**Point defects in crystals that contain zinc: gap between filled and empty levels and defect formation energy**

The table below covers 14 point defects in crystals that contain zinc and gives the gap between filled and empty levels and defect formation energy of each. PBE calculations in VASP 6.6.1 supply every value.

| crystal | crystal structure | defect | gap between filled and empty levels (eV) | defect formation energy (eV) |
|---|---|---|---|---|
| Li2Zn2AsP | R3m | As vacancy, +1.2% biaxial strain in the (0001) plane, cell of 23 atoms | 0.000 | 2.5 |
| ZnCoO3 | R-3 | O interstitial, cell of 41 atoms | 0.000 | 2.0 |
| MgZnCdO3 | Cm | Cd interstitial, cell of 37 atoms | 0.000 | 2.7 |
| MgZnGe2O6 | R3 | Mg vacancy, cell of 39 atoms | 0.000 | 8.7 |
| ZnCdHgTe3 | Imm2 | Zn-on-Cd antisite, cell of 30 atoms | 0.108 | 0.0 |
| Li6ZnCl8 | Fm-3m | F interstitial, cell of 31 atoms | 0.679 | -0.3 |
| ZnRh2O4 | spinel | O vacancy, cell of 55 atoms | 0.683 | 2.8 |
| MgZn4O5 | Cm | O interstitial, cell of 31 atoms | 1.127 | 1.7 |
| Mg2ZnCdO4 | P3m1 | O vacancy (next to 3 Cd and 1 Mg), cell of 31 atoms | 1.287 | 2.1 |
| MgZnGeO4 | I2_12_12_1 | Ge-on-Zn antisite, cell of 28 atoms | 1.417 | 1.8 |
| MgZnO2 | R-3m | Mg-on-Zn antisite, cell of 28 atoms | 2.540 | -2.9 |
| ZnBeS2 | P3m1 | Be-on-Zn antisite, −3% biaxial strain in the (0001) plane, cell of 36 atoms | 2.922 | -0.9 |
| ZnCdC2O6 | R-3 | Zn-on-Cd antisite, cell of 40 atoms | 3.026 | 0.0 |
| Mg2ZnO3 | P-3m1 | Mg-on-Zn antisite, +1.2% biaxial strain in the (0001) plane, cell of 24 atoms | 3.180 | -2.9 |

The defect formation energy and the gap between filled and empty levels tend to move in opposite directions: a higher defect formation energy usually comes with a smaller gap between filled and empty levels. Compare the O vacancy in ZnRh2O4 with the O interstitial in ZnCoO3: the O vacancy in ZnRh2O4 has a higher defect formation energy (2.8 eV against 2.0 eV), and still its gap between filled and empty levels is larger (0.683 eV against 0.000 eV). Each defect energy describes a neutral defect whose atoms come from or go to the pure elements.